**Table: transverse speed of sound and estimated Vickers hardness of crystals of space group Cm**

We look at 12 crystals of space group Cm. Their transverse speed of sound and estimated Vickers hardness were calculated with PBEsol. The code was VASP. The mean atomic mass does not depend on the method. It follows from the formula.

| crystal | transverse speed of sound (km/s) | estimated Vickers hardness (GPa) | mean atomic mass (u) |
|---|---|---|---|
| Ga3In2As5 | 2.53 | 5.24 | 81.34 |
| Al3In3SbAs4P | 2.57 | 4.70 | 73.15 |
| Al2GaIn3As3P3 | 2.81 | 5.38 | 65.49 |
| Al4Sb2AsP | 3.01 | 5.12 | 57.17 |
| Al3Ga3SbAs3P2 | 3.13 | 6.26 | 58.22 |
| Al2InAsP2 | 3.23 | 5.86 | 50.94 |
| Al5SbAs3P | 3.24 | 5.72 | 51.24 |
| AlGaIn4N6 | 3.31 | 10.66 | 53.34 |
| AlGaInP3 | 3.32 | 6.42 | 50.74 |
| Al2GaAsP2 | 3.65 | 6.86 | 43.43 |
| SiGe | 3.80 | 8.49 | 50.36 |
| Al2GaP2N | 4.22 | 9.02 | 33.27 |

Compare mean atomic mass and transverse speed of sound. In most cases, the crystal with the higher mean atomic mass has the lower transverse speed of sound. Compare AlGaIn4N6 with Al2InAsP2. AlGaIn4N6 has the higher mean atomic mass: 53.34 u against 50.94 u. Its transverse speed of sound is higher, though: 3.31 km/s against 3.23 km/s.

A caveat: calculations of this kind cannot tell us if every crystal here can be made. Some are known only on paper.